This page collects formation energy, density of states near the Fermi level and mean nearest-neighbour distance for 10 crystals that contain germanium. All values come from r2SCAN+SOC calculations in the unnamed code.

```
crystal,structure,formation energy (eV/atom),DOS within 0.2 eV of the Fermi level (states/eV per atom),mean nearest-neighbour distance (Å)
Th3Ge2,P4/mbm,-0.7634,0.80,2.98
BaAg2Ge2,I4/mmm,-0.3608,0.35,2.79
ScRuGe2,Heusler,-0.3867,0.50,2.74
TaVGe,P4/nmm,-0.4297,0.55,2.58
SiGe4Pb3,P-43m,0.2303,0.10,2.56
TiVSi2Ge2,F222,-0.3378,0.33,2.53
WMoSiGe,Pmm2,-0.0017,0.34,2.53
Pt4SiGe,P4/mmm,-0.5549,0.27,2.48
Pd4SiGe,P4/mmm,-0.5358,0.32,2.47
Ge3Sn2C,P3m1,0.4131,0.08,2.30
```

Most crystals that have a larger mean nearest-neighbour distance also show a higher density of states near the Fermi level. Compare BaAg2Ge2 with TaVGe: BaAg2Ge2 has the larger mean nearest-neighbour distance, 2.79 Å against 2.58 Å, while its density of states near the Fermi level of 0.35 states/eV per atom is lower than the 0.55 states/eV per atom of TaVGe. A nearly equal mean nearest-neighbour distance (2.58 Å for TaVGe, 2.56 Å for SiGe4Pb3) does not bring a similar density of states near the Fermi level here, since the values are 0.55 states/eV per atom and 0.10 states/eV per atom. Of all crystals in the table, Th3Ge2 has the largest mean nearest-neighbour distance (2.98 Å) and Ge3Sn2C the smallest (2.30 Å).